# Formation energy and degree of spin polarisation near the Fermi level of crystals that contain aluminium

The table below gives calculated values of the formation energy and degree of spin polarisation near the Fermi level for 7 crystals that contain aluminium. All calculations used PBE as implemented in VASP.

```
crystal             formation energy (eV/atom)  degree of spin polarisation (%)
ZrMnAlCo (F-43m)                        -0.314                            93.27
AlInFe2Cu2 (P-6m2)                       0.080                            64.57
La2AlRuO6 (P4/mmm)                      -2.640                            34.47
Mn2AlGa (Pmmm)                          -0.217                            35.81
La2AlFeO6 (P4/mmm)                      -2.825                            55.96
AlCoCu (P3m1)                           -0.030                            50.13
AlGaFe2 (P4/mmm)                        -0.199                            76.20
```

The degree of spin polarisation near the Fermi level and the formation energy do not appear to be related in any systematic way here. ZrMnAlCo shows the highest degree of spin polarisation near the Fermi level in the set, 93.27 %, and La2AlRuO6 the lowest, 34.47 %.